Density of states near the Fermi level, mean nearest-neighbour distance and lattice parameter c across crystals of space group I-42m that contain phosphorus

Here are 8 crystals of space group I-42m that contain phosphorus with their density of states near the Fermi level, mean nearest-neighbour distance and lattice parameter c. The values come from PBEsol calculations run in VASP.

| crystal | DOS within 0.2 eV of the Fermi level (states/eV per atom) | mean nearest-neighbour distance (Å) | c (Å) |
|---|---|---|---|
| Ga3SbP4 | 0.30 | 2.3891 | 11.20 |
| Ga4SbPN2 | 0.23 | 2.1533 | 10.34 |
| NiPb3P4 | 0.25 | 2.3496 | 11.72 |
| Au3PTe4 | 0.35 | 2.6301 | 12.18 |
| Al4AsPN2 | 0.19 | 2.0711 | 9.89 |
| NiP4C3 | 0.04 | 1.9076 | 8.87 |
| Al2GaPN4 | 0.16 | 1.8118 | 7.77 |
| Cu3PTe4 | 0.21 | 2.5205 | 11.56 |

Of all the crystals here, NiP4C3 has the lowest density of states near the Fermi level, 0.04 states/eV per atom, and Au3PTe4 the highest, 0.35 states/eV per atom. On the whole, density of states near the Fermi level goes up with lattice parameter c: where the lattice parameter c is larger, the density of states near the Fermi level tends to be higher too. Compare NiPb3P4 and Ga3SbP4: NiPb3P4 has a lattice parameter c of 11.72 Å and Ga3SbP4 one of 11.20 Å, so NiPb3P4 has the larger lattice parameter c. Its density of states near the Fermi level is lower, though: 0.25 states/eV per atom for NiPb3P4, 0.30 states/eV per atom for Ga3SbP4.

Calculations like these don't tell us whether all of these crystals can actually be made. Some of them exist only on paper.